The table lists 11 crystals of space group Fmm2 that contain tungsten with their lattice parameter a and density. All values were calculated with PBEsol in GPAW 26.7.0.

| crystal | a (Å) | density (g/cm³) |
|---|---|---|
| TaNbW6Si6Ge2 | 5.4614 | 11.710 |
| TiAl5AgW2 | 4.6356 | 7.874 |
| TaNbWSi6 | 4.5896 | 8.195 |
| W3Si4Ge2 | 4.5840 | 10.726 |
| W2MoSi4Ge2 | 4.5809 | 9.579 |
| W3Si5Ge | 4.5606 | 10.322 |
| TaWMoSi6 | 4.5588 | 8.460 |
| NbWMoSi6 | 4.5545 | 7.279 |
| TiWMoSi6 | 4.5426 | 6.765 |
| NbVWSi6 | 4.5296 | 6.764 |
| VWMoSi6 | 4.4955 | 7.008 |

The lattice parameter a reaches its maximum for TaNbW6Si6Ge2 and its minimum for VWMoSi6. The two values are 5.4614 Å and 4.4955 Å. On the whole, the lattice parameter a is larger where the density is higher. This is a tendency, not a law. Not every pair follows this. W3Si5Ge has a density of 10.322 g/cm³, and TiAl5AgW2 one of 7.874 g/cm³. The lattice parameter a of W3Si5Ge is smaller, however, at 4.5606 Å compared with 4.6356 Å. Another exception appears when W2MoSi4Ge2 is compared with TaNbWSi6. W2MoSi4Ge2 has a higher density (9.579 g/cm³ against 8.195 g/cm³). Its lattice parameter a is still smaller (4.5809 Å against 4.5896 Å). The 3 crystals that contain tantalum have a mean lattice parameter a of 4.8699 Å. For the others, the mean is 4.5604 Å. The series VWMoSi6 4.4955 Å, NbWMoSi6 4.5545 Å, TaWMoSi6 4.5588 Å follows one group downwards. At each step the lattice parameter a becomes larger.